Calculations with LDA in FLEUR gave the density of states near the Fermi level and degree of spin polarisation near the Fermi level of 8 crystals that contain nickel, which are listed here. Structural relaxation preceded these calculations and was carried out with PBE. The column of mean atomic mass follows from composition alone.

```
crystal     structure  DOS within 0.2 eV of the Fermi level (states/eV per atom)  degree of spin polarisation (%)  mean atomic mass (u)
MnFeNi6        P4/mmm                                                       0.86                            26.87                  57.9
CoNiCuSn       P2_1/m                                                       1.02                            44.30                  75.0
Fe4CoNi2Pt       P4mm                                                       1.18                            74.04                  74.3
Co2NiPt          Cmmm                                                       1.22                            67.70                  92.9
CoNi2Pd         P-6m2                                                       1.33                            70.67                  70.7
CoNi2Ru            Cc                                                       1.58                            28.06                  69.3
Ni2Pd           P-3m1                                                       1.83                            75.92                  74.6
FeCoNi2       Heusler                                                       1.91                            81.72                  58.0
```

As a rule, though with exceptions, the crystals with a higher density of states near the Fermi level also have a higher degree of spin polarisation near the Fermi level. The tendency does not hold for CoNi2Ru and Fe4CoNi2Pt. Although CoNi2Ru has the higher density of states near the Fermi level, 1.58 states/eV per atom compared with 1.18 states/eV per atom, its degree of spin polarisation near the Fermi level of 28.06 % is lower than the 74.04 % of Fe4CoNi2Pt. At 81.72 %, the degree of spin polarisation near the Fermi level of FeCoNi2 is the highest in the set. That of MnFeNi6, 26.87 %, is the lowest.